The table lists the mean nearest-neighbour distance, density and formation energy of 12 crystals that contain nickel, as calculated with MACE-MPA-0 in MACE.

| crystal | structure | mean nearest-neighbour distance (Å) | density (g/cm³) | formation energy (eV/atom) |
|---|---|---|---|---|
| AlNi | P2_13 | 2.41 | 5.8 | -0.633 |
| Al3NiRu2 | Cmmm | 2.54 | 7.2 | -0.720 |
| Nb4NiSi | P4/mcc | 2.60 | 7.8 | -0.385 |
| Ti2NiMo3 | Cm | 2.64 | 8.0 | 0.074 |
| LaZnNi4 | P-6m2 | 2.54 | 8.1 | -0.335 |
| NiCuSb2 | P-3m1 | 2.61 | 8.1 | -0.144 |
| ZnNiCu2 | P4/mmm | 2.54 | 8.6 | -0.107 |
| YFeNi3Pt | P-6m2 | 2.54 | 9.6 | -0.355 |
| NiMo | R-3m | 2.66 | 9.6 | 0.189 |
| NiPtSiGe | Pmn2_1 | 2.40 | 10.1 | -0.485 |
| ZnNiPd2 | P4/mmm | 2.62 | 10.1 | -0.253 |
| NiPt3Si4 | Pmc2_1 | 2.38 | 10.8 | -0.638 |

Of the listed crystals, NiMo has the highest formation energy, at 0.189 eV/atom, and Al3NiRu2 the lowest, at -0.720 eV/atom. Crystals with a larger mean nearest-neighbour distance mostly have a higher formation energy as well. One exception is given by Al3NiRu2 and NiPtSiGe, with values of mean nearest-neighbour distance of 2.54 Å and 2.40 Å and values of formation energy of -0.720 eV/atom and -0.485 eV/atom. Here the crystal with the larger mean nearest-neighbour distance, Al3NiRu2, has the lower formation energy. A mean formation energy of -0.503 eV/atom is found for the 3 crystals that contain silicon. For the others, the mean is -0.254 eV/atom.